# Density and effective electron mass of crystals of space group Imm2

The table lists the density and effective electron mass of 14 crystals of space group Imm2, calculated with r2SCAN in VASP.

| crystal | density (g/cm³) | electron mass (mₑ) |
|---|---|---|
| Si3Sn2O10 | 2.0 | 0.84 |
| Si2N2O | 2.8 | 0.48 |
| Al2InSbP2 | 4.0 | 0.34 |
| Si4Ge5Sn | 4.4 | 0.26 |
| MgCd2Te2S | 4.8 | 0.15 |
| Mg2CdWO6 | 4.9 | 0.57 |
| In2BAsP2 | 5.0 | 0.29 |
| Zn5TeSe3S | 5.2 | 0.14 |
| Ga3In2As5 | 5.4 | 0.03 |
| YSc2AlInN5 | 5.5 | 0.35 |
| ScAlInN3 | 5.8 | 0.56 |
| Cd4HgSe5 | 6.0 | 0.06 |
| Y3AlInN5 | 6.0 | 0.36 |
| BaSrPb2O6 | 7.9 | 0.44 |

BaSrPb2O6 has the highest density in the table, 7.9 g/cm³, and Si3Sn2O10 the lowest, 2.0 g/cm³. Across these crystals, the density does not follow the effective electron mass in any clear way. Of the crystals, 3 contain silicon. Their mean density is 3.1 g/cm³, compared with 5.5 g/cm³ for the rest.